# A table of volume per atom and band gap for crystals that contain oxygen

The table below lists the volume per atom and band gap of 10 crystals that contain oxygen, calculated with LDA in SIESTA. The formula alone determines the mean atomic mass, so that column is not a result of the calculations.

| crystal | volume per atom (Å³) | mean atomic mass (u) | band gap (eV) |
|---|---|---|---|
| Zr3Si4SnS2O14 (Pm) | 12.10 | 33.03 | 1.472 |
| MgZn3O4 (P4/mmm) | 9.24 | 35.56 | 1.701 |
| Sr2NbRuO6 (P4/mcc) | 12.13 | 46.52 | 0.000 |
| ZrGeO4 (I4_1/a) | 10.23 | 37.98 | 3.783 |
| ZnSiO3 (C2/m) | 9.20 | 28.29 | 3.211 |
| SrTiO3 (P4mm) | 11.53 | 36.70 | 1.804 |
| BiSbBr2O2 (Imma) | 19.34 | 87.09 | 1.480 |
| Rb2NbBiO6 (Fm-3m) | 13.81 | 56.88 | 0.000 |
| BaO (P4/nmm) | 18.92 | 76.66 | 3.254 |
| LiZr2BiO6 (C2/m) | 13.44 | 49.44 | 2.462 |

- The largest volume per atom in the table belongs to BiSbBr2O2 (19.34 Å³), the smallest to ZnSiO3 (9.20 Å³).
- As a rule, the higher the mean atomic mass, the larger the volume per atom, though not without exceptions.
- One pair that goes against it is ZrGeO4 (mean atomic mass 37.98 u, volume per atom 10.23 Å³) and Zr3Si4SnS2O14 (mean atomic mass 33.03 u, volume per atom 12.10 Å³). ZrGeO4 has the higher mean atomic mass, yet its volume per atom is smaller.
- Mean volume per atom: 15.53 Å³ for the 3 crystals that contain bismuth, 11.91 Å³ for all others.